# Overview of the density of states near the Fermi level, mean nearest-neighbour distance and surface energy of films that contain silver

Using the unnamed code with PBEsol, I obtained the density of states near the Fermi level, mean nearest-neighbour distance and surface energy of 8 films that contain silver, listed in the table below.

| crystal | crystal structure | film | DOS within 0.2 eV of the Fermi level (states/eV per atom) | mean nearest-neighbour distance (Å) | surface energy (J/m²) |
|---|---|---|---|---|---|
| CsAgF3(100) | I4/mcm | 6.3 Å | 0.2 | 2.2117 | 0.26 |
| Al5NiCu2Ag2(010) | Cm | 4.1 Å | 0.6 | 2.4789 | 1.36 |
| Al2CuAg(11-20) | P-6m2 | 8.5 Å | 0.4 | 2.4965 | 1.13 |
| CuAg2Sn(100) | P2_1/m | 9.8 Å | 0.3 | 2.6962 | 0.80 |
| AgAu4(10-11) | R-3m | 9.9 Å | 0.3 | 2.8075 | 1.18 |
| ZrAg(001) | P4/nmm | 19.6 Å | 0.9 | 2.8683 | 2.50 |
| YMgAg(10-10) | P-62m | 19.6 Å | 0.9 | 2.8816 | 1.27 |
| Th2Ag(101) | I4/mcm | 4.5 Å | 1.3 | 3.0476 | 1.35 |

Crystals with a higher density of states near the Fermi level tend to have a larger mean nearest-neighbour distance as well, although the trend is not without exceptions. This does not hold for Al5NiCu2Ag2(010) and AgAu4(10-11). Although the density of states near the Fermi level of Al5NiCu2Ag2(010) is higher (0.6 states/eV per atom compared with 0.3 states/eV per atom), its mean nearest-neighbour distance of 2.4789 Å is smaller than the 2.8075 Å of AgAu4(10-11). Th2Ag(101) has the largest mean nearest-neighbour distance in the table, at 3.0476 Å, while the smallest mean nearest-neighbour distance, 2.2117 Å, belongs to CsAgF3(100).